**Crystals with the antifluorite structure, calculated density and volume per atom**

The table lists density and volume per atom for 19 crystals with the antifluorite structure, calculated with MACE-MPA-0 in MACE. The mean atomic mass is not calculated but follows from the formula.

```
crystal  mean atomic mass (u)  density (g/cm³)  volume per atom (Å³)
Ag2Sn                  111.48            7.831                23.639
Ag2Se                   98.24            7.349                22.196
Ti2Pt                   96.94            8.466                19.013
Mg2Bi                   85.86            4.690                30.399
Rb2Se                   83.30            3.020                45.809
Mg2Pt                   81.23            6.612                20.399
Ru2P                    77.70            9.019                14.306
Rb2S                    67.67            2.818                39.873
Ga2Cu                   67.66            6.719                16.722
Rb2O                    62.31            3.905                26.498
Si2Sn                   58.29            4.317                22.420
Mg2Sn                   55.77            3.575                25.908
K2Se                    52.39            2.251                38.641
Al2Rh                   52.29            5.155                16.845
Ti2Co                   51.56            5.396                15.867
Be2Sn                   45.58            4.826                15.683
Na2Se                   41.65            2.590                26.708
Mg2Ge                   40.41            3.091                21.710
Al2Cu                   39.17            4.027                16.150
```

The volume per atom ranges from 14.306 Å³ for Ru2P to 45.809 Å³ for Rb2Se. In most cases a crystal with a larger volume per atom has a lower density.

The trend does not hold for Ag2Sn and Al2Cu. Ag2Sn has the larger volume per atom, 23.639 Å³ against 16.150 Å³, but its density is higher, 7.831 g/cm³ against 4.027 g/cm³. The mean atomic mass of Ag2Sn is 111.48 u, against 39.17 u for Al2Cu. This is why Ag2Sn is denser than Al2Cu despite its larger volume per atom.